The table below lists the formation energy and volume per atom of 9 crystals that contain phosphorus, as calculated with PBE in VASP. The mean atomic mass is not a result of the calculations but follows directly from the chemical formula.

| crystal | structure | mean atomic mass (u) | formation energy (eV/atom) | volume per atom (Å³) |
|---|---|---|---|---|
| Zn2SnSbP | P4mm | 80 | 0.111 | 25.2 |
| Ga4Sb2AsP | P-4m2 | 79 | -0.216 | 26.0 |
| NbCo2ReP2 | Pmn2_1 | 76 | -0.634 | 12.3 |
| GaInAsP | C2 | 73 | -0.283 | 25.0 |
| GaSb2P3 | P3m1 | 68 | 0.066 | 30.1 |
| TbCr4P2 | Pnnm | 61 | -0.591 | 13.6 |
| Zr2Mn3P3 | Ama2 | 55 | -0.615 | 16.4 |
| Mn4AsP3 | P-6m2 | 48 | -0.424 | 13.6 |
| MnZnP4 | P2_1/c | 41 | -0.137 | 20.5 |

On the whole, a larger volume per atom is accompanied by a higher formation energy, though some exceptions occur. If Zr2Mn3P3 is compared with Mn4AsP3, the tendency is seen to be reversed. The volume per atom of Zr2Mn3P3 (16.4 Å³) is larger than that of Mn4AsP3 (13.6 Å³), whereas its formation energy (-0.615 eV/atom) is lower than that of Mn4AsP3 (-0.424 eV/atom). The formation energy ranges from -0.634 eV/atom for NbCo2ReP2 to 0.111 eV/atom for Zn2SnSbP.